## Results for films that contain tellurium: surface energy and band gap

The following table gives 12 films that contain tellurium together with their surface energy and band gap, as obtained from LDA calculations run in Quantum ESPRESSO.

```
crystal             crystal structure    film  surface energy (J/m²)  band gap (eV)
ScCoTeSe(11-20)                  P3m1   5.5 Å                   1.05           0.00
MnTe(11-20)                 NiAs type   4.0 Å                   0.60           0.00
ZnCd2Te2S(010)                   Imm2   8.6 Å                   0.40           0.87
SnPb2TeSe2(110)                I4/mmm   9.2 Å                   0.36           0.21
CdTe(110)                 zinc blende  11.4 Å                   0.35           1.22
Mg2CdHg2Te3S2(010)                 Cm   8.7 Å                   0.35           1.52
MgCdTe2(11-20)                   P3m1   4.5 Å                   0.34           2.54
Cd3Te2Se(11-20)                  P3m1   8.9 Å                   0.33           1.28
ZnHg4Te5(100)                    Imm2   6.7 Å                   0.30           0.86
HgCdTe2(11-20)                   P3m1   9.1 Å                   0.27           1.11
Na2Te(111)               antifluorite   8.2 Å                   0.24           2.17
Cs2TeCl6(111)                   Fm-3m  17.4 Å                   0.12           2.37
```

The surface energy ranges from 0.12 J/m² for Cs2TeCl6(111) up to 1.05 J/m² for ScCoTeSe(11-20). A larger band gap and a lower surface energy tend to go together in these crystals, even if not every crystal fits the pattern. Look at Mg2CdHg2Te3S2(010) and ZnHg4Te5(100) to see that the rule is not strict: Mg2CdHg2Te3S2(010) has a larger band gap (1.52 eV against 0.86 eV), but a higher surface energy (0.35 J/m² against 0.30 J/m²). Another exception is found with MgCdTe2(11-20) and HgCdTe2(11-20). MgCdTe2(11-20) has the larger band gap of the two (2.54 eV against 1.11 eV), yet its surface energy is higher than that of HgCdTe2(11-20) (0.34 J/m² against 0.27 J/m²). If we separate out the 3 crystals that contain selenium, their surface energy averages 0.58 J/m², against 0.33 J/m² for the others.